The following table summarizes calculated band gaps for 16 crystals that contain gallium. The calculations employed rSCAN as implemented in GPAW. The geometries used here were obtained from an earlier relaxation with PBEsol. The mean atomic mass is fixed by the chemical formula and therefore does not depend on the calculations.

```
crystal        structure  mean atomic mass (u)  band gap (eV)
GaB12C2             R-3m                  14.9          0.000
GaAl3N4            P-43m                  25.8          4.038
MgGaHC            P4/mmm                  26.8          0.000
GaAlN2            P4/mmm                  31.2          1.722
VGaC2             P6_3mc                  36.2          0.436
GaAlP2              P3m1                  39.7          1.840
YScGaN3             P3m1                  40.9          1.179
ScGaIn2O6             R3                  44.0          2.993
GaInO3               R32                  46.5          2.246
LuGa2InO6             Cm                  52.5          2.521
AlGa2As3           I-4m2                  65.2          1.394
Ga2Cu       antifluorite                  67.7          0.000
AlGaIn2As4          Pmm2                  78.3          0.751
AlGa7Ag4            Amm2                  78.9          0.000
Ga2InAs3           I-4m2                  79.8          0.500
AlGaAg2Te4           I-4                 102.9          1.134
```

Crystals that contain oxygen, 3 in number, show a mean band gap of 2.587 eV, whereas the others show a mean of 1.000 eV. For the crystals listed, the mean atomic mass shows no evident dependence on the band gap.